Table of calculated volume per atom and density of states near the Fermi level for crystals of space group P-6m2 that contain sulfur

Calculations with PBEsol in VASP were carried out for 12 crystals of space group P-6m2 that contain sulfur. The table gives the resulting volume per atom and density of states near the Fermi level.

```
crystal,volume per atom (Å³),DOS within 0.2 eV of the Fermi level (states/eV per atom)
TiWPS,15.29,0.730
NbInS2,20.11,0.311
Fe2SeS,12.76,1.002
ZnPbS2,25.50,0.127
Na6CS,21.16,0.228
Ta2SeS,16.06,0.649
Na6SiS,25.00,0.269
TiWCS,12.33,0.419
V2SeS,13.87,0.856
TiWSN,12.22,0.561
Nb2SeS,16.17,0.716
Na6GeS,25.23,0.274
```

The volume per atom ranges from 12.22 Å³ for TiWSN to 25.50 Å³ for ZnPbS2. Across the table, the density of states near the Fermi level tends to decrease as the volume per atom increases, though not in every case. One departure from the trend concerns TiWPS and TiWCS. With a volume per atom of 15.29 Å³, TiWPS lies above TiWCS at 12.33 Å³, but its density of states near the Fermi level, 0.730 states/eV per atom, is higher than that of TiWCS, 0.419 states/eV per atom.